Crystals of space group R3m: Fermi velocity and elastic constant C13

The table lists Fermi velocity and elastic constant C13 for 10 crystals of space group R3m, calculated at the PBEsol level with the unnamed code.

```
crystal  mean Fermi velocity (×10⁵ m/s)  C13 (GPa)
InBAsN                            9.924         54
CuAgSn                            9.404         79
TaGeC2                            4.465         88
Hf2GeSn                           4.346         91
WGeC2                             4.183        108
HfTaC                             4.166        121
VWC2                              3.951        208
ZrNbC                             3.822        107
TiMoN                             3.753        174
NbSiC2                            3.350        111
```

Among these crystals, VWC2 shows the highest elastic constant C13 and InBAsN the lowest, with 208 GPa and 54 GPa. Crystals with a higher elastic constant C13 mostly have a lower Fermi velocity. Compared with NbSiC2, VWC2 has a higher elastic constant C13, 208 GPa against 111 GPa, but a higher Fermi velocity, 3.951 ×10⁵ m/s against 3.350 ×10⁵ m/s.